# Computed shear modulus, lattice parameter a and bulk modulus for crystals of space group Cmmm that contain oxygen

Listed here are 9 crystals of space group Cmmm that contain oxygen with their shear modulus, lattice parameter a and bulk modulus, calculated with SevenNet-l3i5+D3(BJ) in SevenNet 0.13.0.

| crystal | shear modulus (GPa) | a (Å) | bulk modulus (GPa) |
|---|---|---|---|
| ScTaO4 | 87 | 6.69 | 203.2 |
| ZrGeO4 | 100 | 6.58 | 213.5 |
| SiGeSn2O8 | 114 | 6.40 | 215.5 |
| GeSnO4 | 103 | 6.49 | 201.9 |
| RbHf2AlS4O2 | 43 | 8.10 | 92.2 |
| SiGeO4 | 157 | 6.07 | 258.0 |
| ZrHfO4 | 90 | 6.89 | 210.3 |
| Sc2TaNbO8 | 83 | 6.69 | 198.7 |
| GePbO4 | 68 | 6.65 | 154.9 |

Crystals with a higher bulk modulus mostly have a higher shear modulus as well. The tendency does not hold for ZrHfO4 and GeSnO4. Although the bulk modulus of ZrHfO4 is higher (210.3 GPa against 201.9 GPa), its shear modulus is lower (90 GPa against 103 GPa). Of all entries, SiGeO4 has the highest shear modulus (157 GPa). RbHf2AlS4O2 has the lowest (43 GPa). Crystals that contain germanium (5 of them) have a mean shear modulus of 108 GPa, compared with 76 GPa for the others.